We ran PW91 calculations in SIESTA 5.4.2 for 18 crystals of space group C2/m, and the table gives their formation energy and mean nearest-neighbour distance. The mean atomic mass needs no calculation, since the formula already fixes it.

| crystal | mean atomic mass (u) | formation energy (eV/atom) | mean nearest-neighbour distance (Å) |
|---|---|---|---|
| Pb6Se5S | 139.18 | -0.6392 | 3.073 |
| Cd6Se5S | 91.78 | -0.5387 | 2.809 |
| Al2PtRh | 87.99 | -0.7685 | 2.606 |
| ZrHf5C6 | 87.98 | -1.0377 | 2.326 |
| Lu2O3 | 79.59 | -3.6173 | 2.201 |
| Ge6Se5S | 71.89 | -0.2714 | 2.806 |
| Zn6Se5S | 68.27 | -0.4820 | 2.622 |
| Pb2SO5 | 65.81 | -1.3038 | 1.831 |
| ZrTaAlC3 | 55.86 | -0.4051 | 2.220 |
| Al2CoRh | 53.95 | -0.4660 | 2.525 |
| ZrHfV4N6 | 46.46 | -1.4384 | 2.060 |
| V2Cd2O7 | 39.88 | -2.1549 | 1.820 |
| ZrTiZn2O6 | 36.58 | -2.5242 | 1.966 |
| In2Si2O7 | 36.16 | -2.3360 | 1.740 |
| BaMoP2O8 | 35.27 | -2.3567 | 1.701 |
| TiZnO3 | 32.25 | -2.4386 | 1.950 |
| ZrAl5C6 | 24.85 | 0.2712 | 2.145 |
| Sc2Si2O7 | 23.46 | -3.3429 | 1.727 |

The highest formation energy in the table belongs to ZrAl5C6, at 0.2712 eV/atom. At the other end is Lu2O3, with -3.6173 eV/atom. Crystals with a larger mean nearest-neighbour distance mostly have a higher formation energy as well.

An exception appears with Pb6Se5S (mean nearest-neighbour distance 3.073 Å, formation energy -0.6392 eV/atom) and ZrAl5C6 (mean nearest-neighbour distance 2.145 Å, formation energy 0.2712 eV/atom): the crystal with the larger mean nearest-neighbour distance, Pb6Se5S, has the lower formation energy. We find a further exception in Lu2O3 and V2Cd2O7. Here Lu2O3 has the larger mean nearest-neighbour distance, 2.201 Å versus 1.820 Å, while its formation energy of -3.6173 eV/atom is lower than the value of -2.1549 eV/atom for V2Cd2O7.